The density, shear modulus and volume per atom of 11 crystals that contain cadmium were calculated with MACE-MPA-0 by means of MACE. The values are reported in the table below.

```
crystal       structure  density (g/cm³)  shear modulus (GPa)  volume per atom (Å³)
Cd2TeSe             R3m              5.4                12.93                 33.40
CdHg2S3            Imm2              6.3                15.01                 26.85
Mg2Zn3CdS6         P3m1              3.4                23.20                 22.18
Ba2CdHgO4        Pmn2_1              7.4                28.81                 18.32
Mn3Cd2Re3Ge4       Cmmm              9.7                56.45                 17.69
CaZn10Cd         P6/mmm              6.4                18.19                 17.40
CaZnCd2O4          Amm2              5.1                19.86                 15.99
Mg3CdCu8          P-4m2              6.6                39.33                 14.63
Mg2Zn5CdO8           P1              5.0                35.66                 12.84
BeCd2O3            Imm2              6.1                39.55                 12.82
Zn3CdSn2O8         Imm2              6.3                46.87                 12.74
```

The values of the shear modulus extend from 12.93 GPa, obtained for Cd2TeSe, up to 56.45 GPa, obtained for Mn3Cd2Re3Ge4. A tendency is seen for the shear modulus to decrease as the volume per atom increases: crystals with a larger volume per atom mostly show a lower shear modulus. Comparison of Mn3Cd2Re3Ge4 with Mg2Zn5CdO8 shows a departure from this pattern. The volume per atom of Mn3Cd2Re3Ge4 is larger (17.69 Å³ compared with 12.84 Å³), whereas its shear modulus is higher (56.45 GPa compared with 35.66 GPa). The crystals Mn3Cd2Re3Ge4 and CaZn10Cd have nearly the same volume per atom (17.69 Å³ and 17.40 Å³), yet their shear moduli differ clearly (56.45 GPa and 18.19 GPa).